Here we gather the calculated ionisation energy, band gap and electron affinity of 8 single layers. Every value was obtained with rSCAN using GPAW. The structures used here were not relaxed with the same method but had been relaxed beforehand with r2SCAN.

| crystal | ionisation energy (eV) | band gap (eV) | electron affinity (eV) |
|---|---|---|---|
| TiSn3S8 | 6.875 | 0.8 | 6.050 |
| VReS4 | 5.860 | 1.1 | 4.711 |
| PtSnSe2S2 | 6.357 | 1.5 | 4.896 |
| ZrS2 | 6.868 | 1.6 | 5.304 |
| CuF2 | 8.002 | 1.6 | 6.411 |
| NbS2I2 | 5.824 | 1.7 | 4.095 |
| NbS2Cl2 | 5.995 | 1.9 | 4.054 |
| InBr3 | 7.729 | 3.5 | 4.207 |

The ionisation energy ranges from 5.824 eV for NbS2I2 up to 8.002 eV for CuF2, so these two crystals mark the lowest and the highest ionisation energy in the table. A general trend links the two properties, in that a larger electron affinity usually comes with a higher ionisation energy. Compare PtSnSe2S2 with InBr3: PtSnSe2S2 has the larger electron affinity, 4.896 eV against 4.207 eV, while its ionisation energy of 6.357 eV is lower than the 7.729 eV of InBr3.